### Ionisation energy, band gap and electron affinity across films with (110) faces that contain phosphorus

The table lists ionisation energy, band gap and electron affinity for 15 films with (110) faces that contain phosphorus. All values were calculated with HSE06@PBE in GPAW. All crystal structures come from an earlier relaxation with PBEsol.

```
crystal	crystal structure	film	ionisation energy (eV)	band gap (eV)	electron affinity (eV)
LiZnP(110)	–	8 Å, Li at the surface	4.5	2.0	2.51
InB3P4C8(110)	–	11 Å, In at the surface	4.9	0.7	4.21
Al3P2N(110)	–	12 Å, N at the surface	5.3	1.3	3.95
Li4PC2N3(110)	Amm2	6.0 Å	5.3	3.8	1.55
In2PN(110)	–	8 Å, N at the surface	5.4	0.3	5.07
In2AsP(110)	I-42d	8.4 Å	5.4	1.6	3.74
Ga2AsP(110)	I-42d	13.7 Å	5.5	1.5	4.03
InP(110)	zinc blende	8.3 Å	5.6	2.0	3.65
GaInP2(110)	I-42d	8.0 Å	5.7	1.9	3.75
Na2PS3(110)	C2/m	11.1 Å	5.7	4.0	1.73
CdGeP2(110)	I-42d	6.1 Å	5.9	1.2	4.67
Al5As2P3(110)	–	10 Å, As at the surface	5.9	1.5	4.42
GaAlP2(110)	I-42d	7.7 Å	6.0	2.0	4.03
AlP(110)	zinc blende	3.9 Å	6.5	3.1	3.49
GaPO4(110)	C222_1	5.0 Å	9.7	6.4	3.33
```

- The electron affinity and the band gap tend to move in opposite directions. Crystals with a larger electron affinity mostly have a smaller band gap.
- GaAlP2(110) and In2AsP(110) form an exception. GaAlP2(110) has a larger electron affinity (4.03 eV against 3.74 eV). Its band gap is larger all the same (2.0 eV against 1.6 eV).
- A mean band gap of 1.3 eV holds for the 5 crystals that contain indium. The remaining ones average 2.7 eV.